Here we compare 7 crystals that contain aluminium by their density of states near the Fermi level and maximum atomic spin moment. Every value comes from an SCAN calculation in VASP. We take the structures as relaxed with r2SCAN and do not relax them again.

<table>
<tr><th>crystal</th><th>structure</th><th>DOS within 0.2 eV of the Fermi level (states/eV per atom)</th><th>max. spin moment of an atom (μB)</th></tr>
<tr><td>LaTiAl2O6</td><td>P4/mmm</td><td>0.128</td><td>1.026</td></tr>
<tr><td>Al3CoNiPt</td><td>Amm2</td><td>0.228</td><td>1.318</td></tr>
<tr><td>TiAl3Co3W</td><td>R-3m</td><td>0.538</td><td>1.654</td></tr>
<tr><td>TiAl3Co3Mo</td><td>R-3m</td><td>0.569</td><td>1.658</td></tr>
<tr><td>Mn2AlGaIn2</td><td>P4mm</td><td>0.427</td><td>3.562</td></tr>
<tr><td>Al2FeRuO6</td><td>C2/m</td><td>0.351</td><td>3.773</td></tr>
<tr><td>LaAl2FeO6</td><td>P4/mmm</td><td>0.095</td><td>3.961</td></tr>
</table>

No crystal here has a density of states near the Fermi level above that of TiAl3Co3Mo, 0.569 states/eV per atom, and none falls below that of LaAl2FeO6, 0.095 states/eV per atom. We find no obvious pattern linking the maximum atomic spin moment to the density of states near the Fermi level across the table. Among the crystals, 3 contain oxygen. Their mean density of states near the Fermi level is 0.191 states/eV per atom, against 0.441 states/eV per atom for all the others.